Crystals of space group R3m: densities of states near the Fermi level

The densities of states near the Fermi level shown for the following 7 crystals of space group R3m were obtained by calculation, with optB86b-vdW as the method and VASP 6.6.1 as the code. Structural relaxation was done beforehand, with PBEsol. Unlike the other columns, the mean atomic mass is taken from the formula, not calculated.

```
crystal     mean atomic mass (u)  DOS within 0.2 eV of the Fermi level (states/eV per atom)
AlBSb2                        70                                                      0.065
SiC                           20                                                      0.170
InBSb2                        92                                                      0.230
Si2Ge2C                       43                                                      0.144
SnGeSiC                       58                                                      0.048
GaBSb2                        81                                                      0.071
Zr2HfTi2N5                    53                                                      0.365
```

The density of states near the Fermi level ranges from 0.048 states/eV per atom for SnGeSiC to 0.365 states/eV per atom for Zr2HfTi2N5. No clear trend links the density of states near the Fermi level to the mean atomic mass in the data shown. In the series AlBSb2 0.065 states/eV per atom, GaBSb2 0.071 states/eV per atom, InBSb2 0.230 states/eV per atom, only one element changes, moving down its group, and the density of states near the Fermi level rises at each step.